## Density of states near the Fermi level and work function in a set of sheets that contain tantalum

Here I report calculated density of states near the Fermi level and work function for 9 sheets that contain tantalum. All values come from PBE calculations carried out in CP2K. All structures were relaxed with PBE+D3(BJ) prior to the calculations reported here.

```json
[
  {"crystal": "LuTaSe2S2", "form": "2 layers", "DOS within 0.2 eV of the Fermi level (states/eV per atom)": 0.12, "work function (eV)": 5.71},
  {"crystal": "Ta2PdS6", "form": "2 layers", "DOS within 0.2 eV of the Fermi level (states/eV per atom)": 0.14, "work function (eV)": 5.45},
  {"crystal": "TaBiSe4", "form": "2 layers", "DOS within 0.2 eV of the Fermi level (states/eV per atom)": 0.28, "work function (eV)": 5.57},
  {"crystal": "TaSnSe4", "form": "2 layers", "DOS within 0.2 eV of the Fermi level (states/eV per atom)": 0.28, "work function (eV)": 5.40},
  {"crystal": "Hf3TaSe7S", "form": "2 layers", "DOS within 0.2 eV of the Fermi level (states/eV per atom)": 0.31, "work function (eV)": 5.04},
  {"crystal": "Ta2SiS2", "form": "2 layers", "DOS within 0.2 eV of the Fermi level (states/eV per atom)": 0.34, "work function (eV)": 5.08},
  {"crystal": "HfTaTe2S2", "form": "2 layers", "DOS within 0.2 eV of the Fermi level (states/eV per atom)": 0.51, "work function (eV)": 4.66},
  {"crystal": "TaTe2", "form": "5 layers", "DOS within 0.2 eV of the Fermi level (states/eV per atom)": 0.78, "work function (eV)": 4.38},
  {"crystal": "TaSe2", "form": "turned 180°, Se over Ta", "DOS within 0.2 eV of the Fermi level (states/eV per atom)": 0.80, "work function (eV)": 5.41}
]
```

At the upper end of the work function values lies LuTaSe2S2 with 5.71 eV. At the lower end lies TaTe2 with 4.38 eV. As a rule, though not without exceptions, the crystals with a larger work function are those whose density of states near the Fermi level is lower. Compare TaSe2 and Hf3TaSe7S. The work function of TaSe2 is larger (5.41 eV against 5.04 eV), but its density of states near the Fermi level is higher (0.80 states/eV per atom against 0.31 states/eV per atom), contrary to the tendency.